Calculated band gap and effective electron mass for crystals that contain aluminium

Listed are 11 crystals that contain aluminium. For each, band gap and effective electron mass were calculated with LDA, using CP2K. Input structures: relaxed with PBEsol.

```
crystal	structure	band gap (eV)	electron mass (mₑ)
Al5In2Sb4AsP2	Cm	0.445	0.091
Al3Ga2As3P2	R3m	1.090	0.121
YScAl2N4	P4/mmm	0.344	0.249
Al2GaN3	Cm	3.403	0.280
Al2GaInP4	Cm	1.380	0.326
ScAl7N8	Cm	4.063	0.336
MgAl4CdO8	F-43m	3.520	0.341
ScAlGaN3	P3m1	1.242	0.455
LaAlO3	Imma	3.598	0.510
AlB2BiO6	C2	3.913	0.842
ScAlO3	R3c	4.643	3.199
```

In most cases, the larger the effective electron mass, the larger the band gap. ScAlGaN3 and Al2GaN3 do not follow this tendency. The effective electron mass of ScAlGaN3 is larger (0.455 mₑ vs. 0.280 mₑ), yet its band gap is smaller than that of Al2GaN3 (1.242 eV vs. 3.403 eV). Mean band gap: 3.918 eV for the 4 crystals that contain oxygen, 1.710 eV for the rest.

LDA band gaps are typically below measured values.